Calculated values of band gaps for crystals that contain cadmium

Using Elk 10.4.9 with AM05, the band gaps were calculated for 14 crystals that contain cadmium, and the table below presents them side by side. The structures used here were not relaxed with the same method but had been relaxed beforehand with PBE. The mean atomic mass given in the table is not a result of the calculations but follows directly from the chemical formula.

| crystal | structure | band gap (eV) | mean atomic mass (u) |
|---|---|---|---|
| CdF2 | fluorite | 2.844 | 50.14 |
| CdZnS2 | P-4m2 | 1.351 | 60.48 |
| ZnCd3S4 | P-43m | 1.186 | 66.36 |
| CdS | zinc blende | 1.011 | 72.23 |
| ZnCdSeS | Pmm2 | 0.874 | 72.21 |
| ZnCdSe2 | P-4m2 | 0.681 | 83.93 |
| ZnCd3Te4 | P-43m | 0.624 | 114.13 |
| ZnCd3Se4 | P-43m | 0.583 | 89.81 |
| CdTe | zinc blende | 0.538 | 120.00 |
| ZnCd3Te2Se2 | Cmm2 | 0.433 | 101.97 |
| Cd2TeSe | P-4m2 | 0.363 | 107.85 |
| CdAu3 | Cu3Au type | 0.000 | 175.83 |
| CdSe | rock salt | 0.000 | 95.69 |
| AlCd | R-3m | 0.000 | 69.70 |

As a tendency, the crystals whose mean atomic mass is higher show a smaller band gap, even if a few do not fit. A counterexample is provided by ZnCd3Te4, whose mean atomic mass of 114.13 u is higher than the 69.70 u of AlCd, while its band gap (0.624 eV) is nevertheless larger than the 0.000 eV of AlCd. Along ZnCd3S4 1.186 eV, ZnCd3Se4 0.583 eV, ZnCd3Te4 0.624 eV, where only one element changes down its group, the band gap changes direction along the way rather than moving steadily.